For 15 crystals that contain platinum, we calculated the elastic constant C44 and shear modulus with PET-OMAD-S, using UPET. The results are given below.

| crystal | structure | C44 (GPa) | shear modulus (GPa) |
|---|---|---|---|
| PtGe | zinc blende | 0.5 | 2 |
| K2Pt | antifluorite | 12.5 | 14 |
| LaZnGaPt | R3m | 25.9 | 20 |
| PtTe2 | CdI2 type | 20.4 | 24 |
| AgPtBi2 | P-3m1 | 26.3 | 24 |
| Al3Pt | P-6m2 | 35.4 | 26 |
| SrGa3Pt | I4mm | 32.8 | 29 |
| PdPtSnBi | P-6m2 | 42.3 | 32 |
| La2AgPtGe2 | P-6m2 | 34.7 | 33 |
| CuPtSn2 | P-3m1 | 47.9 | 37 |
| Zr4Pt7Ge6 | Im-3m | 48.4 | 42 |
| Al2Pt | antifluorite | 52.6 | 45 |
| Pd3Pt | Cu3Au type | 77.7 | 51 |
| Al3Pt | Pm-3n | 54.9 | 54 |
| LiZnPt6 | P4/mmm | 110.0 | 86 |

LiZnPt6 has the highest shear modulus in the table, and PtGe has the lowest shear modulus. A higher shear modulus is, in most cases, accompanied by a higher elastic constant C44. Compared with LaZnGaPt, PtTe2 has a higher shear modulus (24 GPa against 20 GPa) but a lower elastic constant C44 (20.4 GPa against 25.9 GPa), contrary to the trend.